### A survey of volume per atom and formation energy in crystals of four elements

For 14 crystals of four elements we collect here the volume per atom and formation energy, obtained from calculations with PBEsol in VASP 6.6.1. Unlike the other columns, the mean atomic mass is not calculated but read off from the formula.

```
crystal	structure	volume per atom (Å³)	formation energy (eV/atom)	mean atomic mass (u)
MnSnSbN	P3m1	20.1	0.26	77.4
In2Ag7Au2Sn	Amm2	18.4	0.02	124.8
Ga2In2As3P	Pm	24.6	-0.24	78.1
Mg2Cu2SnSb	Pmn2_1	19.4	-0.25	69.4
NbCo2SbS2	Pmn2_1	15.9	-0.33	66.1
In2CuAgSe4	I-4	25.7	-0.39	89.6
W3MoSi7Ge	Cm	13.6	-0.43	76.4
FeCo2NiB4	Pm	7.6	-0.45	34.5
ZrTi2MoSi4	Pmmm	15.0	-0.48	49.4
AlGa5PN5	Cm	12.5	-0.58	39.7
RbSn2PCl6	P4/mmm	30.1	-0.61	56.7
MgSnPb3S5	I4mm	24.1	-0.67	92.5
Ba2LiReO6	Fm-3m	13.3	-2.41	56.4
BaSrV2O6	P4/mmm	11.5	-2.84	42.3
```

There is a general tendency for the volume per atom to be larger where the mean atomic mass is higher. The tendency breaks down for In2Ag7Au2Sn and RbSn2PCl6: In2Ag7Au2Sn has the higher mean atomic mass of the two (124.8 u against 56.7 u), yet its volume per atom (18.4 Å³) is smaller than that of RbSn2PCl6 (30.1 Å³).